**Maximum zone-centre phonon frequency without LO shift and Young's modulus for crystals of space group P3m1**

Calculated values of maximum zone-centre phonon frequency without LO shift and Young's modulus for 15 crystals of space group P3m1 follow. Method: PBEsol. Program: VASP.

| crystal | max. phonon at Γ, no LO shift (cm⁻¹) | Young's modulus (GPa) |
|---|---|---|
| GaInBi2 | 174 | 44.3 |
| In2BAsP2 | 697 | 65.7 |
| Sc3Al2InN6 | 698 | 354.3 |
| Cd4SiGeO8 | 880 | 76.4 |
| Si2Sn | 457 | 103.4 |
| InAgSn | 140 | 44.2 |
| CaGaSiH | 1153 | 108.4 |
| CuAg | 232 | 109.9 |
| NbAlC2 | 676 | 185.6 |
| Mg3CdTeS3 | 372 | 41.7 |
| AlIn5As3P3 | 359 | 80.8 |
| Zn2CdSe3 | 227 | 60.0 |
| ZnHgSe2 | 207 | 51.0 |
| Si7C | 710 | 147.8 |
| Zn4Te3Se | 221 | 63.2 |

The maximum zone-centre phonon frequency without LO shift ranges from 140 cm⁻¹ for InAgSn to 1153 cm⁻¹ for CaGaSiH. A higher Young's modulus tends to go with a higher maximum zone-centre phonon frequency without LO shift. CuAg is an exception: its Young's modulus is higher than that of In2BAsP2 (109.9 GPa against 65.7 GPa), yet its maximum zone-centre phonon frequency without LO shift is lower (232 cm⁻¹ against 697 cm⁻¹). Of the crystals, 4 contain silicon. Their mean maximum zone-centre phonon frequency without LO shift is 800 cm⁻¹, against 364 cm⁻¹ for the rest. CaGaSiH and CuAg are close in Young's modulus, at 108.4 GPa and 109.9 GPa, yet far apart in maximum zone-centre phonon frequency without LO shift, at 1153 cm⁻¹ and 232 cm⁻¹.

These calculations say nothing about whether every crystal listed can be made. Some of them exist only on paper.